# Computed lattice parameter a, maximum zone-centre phonon frequency without LO shift, band gap and minimum optical phonon frequency of crystals with the wurtzite structure

For 6 crystals with the wurtzite structure, the table gives the lattice parameter a, maximum zone-centre phonon frequency without LO shift, band gap and minimum optical phonon frequency calculated with vdW-DF-cx in VASP 6.6.1.

```
crystal   a (Å)  max. phonon at Γ, no LO shift (cm⁻¹)  band gap (eV)  min. optical phonon at Γ (cm⁻¹)
MgTe     4.5731                                262.15          2.483                               35
MgSe     4.2312                                289.82          2.620                               53
MgS      4.0352                                337.42          3.433                               84
SiSn     4.2452                                343.92          0.151                               42
SiGe     3.9291                                402.83          0.402                               64
InN      3.5476                                556.52          0.000                               81
```

Lattice parameter a ranges from 3.5476 Å for InN to 4.5731 Å for MgTe. The table shows a tendency for a larger lattice parameter a to go along with a lower maximum zone-centre phonon frequency without LO shift. SiSn and MgSe go against this tendency. The lattice parameter a of SiSn is larger (4.2452 Å against 4.2312 Å), but its maximum zone-centre phonon frequency without LO shift is higher (343.92 cm⁻¹ against 289.82 cm⁻¹).